# Mean nearest-neighbour distance and formation energy of crystals that contain tantalum

Listed here are 12 crystals that contain tantalum together with their mean nearest-neighbour distance and formation energy. The values were computed with SevenNet-l3i5 in SevenNet. The column for mean atomic mass is obtained from the formula of each crystal and not from the calculations.

| crystal | structure | mean atomic mass (u) | mean nearest-neighbour distance (Å) | formation energy (eV/atom) |
|---|---|---|---|---|
| TaAgRu2 | Heusler | 122.74 | 2.75 | 0.0132 |
| LiTaO3 | Amm2 | 47.18 | 1.92 | -2.6216 |
| TiTaWSi6 | P2 | 64.57 | 2.55 | -0.4550 |
| TaAlO4 | P1 | 45.32 | 1.83 | -2.8419 |
| TaMnAlIr | F-43m | 113.77 | 2.66 | -0.6453 |
| TaNbAsP | Pc | 94.94 | 2.56 | -0.7879 |
| TiTaVC3 | P3m1 | 52.63 | 2.15 | -0.6870 |
| TaNbMoC3 | I4mm | 67.64 | 2.20 | -0.3581 |
| NaLiTa2O6 | R3 | 48.78 | 2.00 | -2.6636 |
| TaAlN2 | P-3m1 | 58.99 | 2.10 | -1.0085 |
| K2NaLiTa4O12 | Amm2 | 51.20 | 2.07 | -2.6538 |
| TaFe2 | P6_3/mmc | 97.55 | 2.49 | -0.2546 |

The data show that a higher mean atomic mass is usually found alongside a higher formation energy. TiTaWSi6 and TaNbAsP do not follow the tendency. The formation energy is -0.4550 eV/atom for TiTaWSi6 and -0.7879 eV/atom for TaNbAsP, so higher for TiTaWSi6, while the mean atomic mass of TiTaWSi6 (64.57 u) is lower than that of TaNbAsP (94.94 u). Another exception is found for TaNbMoC3 and TaMnAlIr. Although TaNbMoC3 has the higher formation energy (-0.3581 eV/atom, against -0.6453 eV/atom for TaMnAlIr), its mean atomic mass of 67.64 u is lower than that of TaMnAlIr, which is 113.77 u. Among these crystals the formation energy is highest for TaAgRu2 (0.0132 eV/atom) and lowest for TaAlO4 (-2.8419 eV/atom).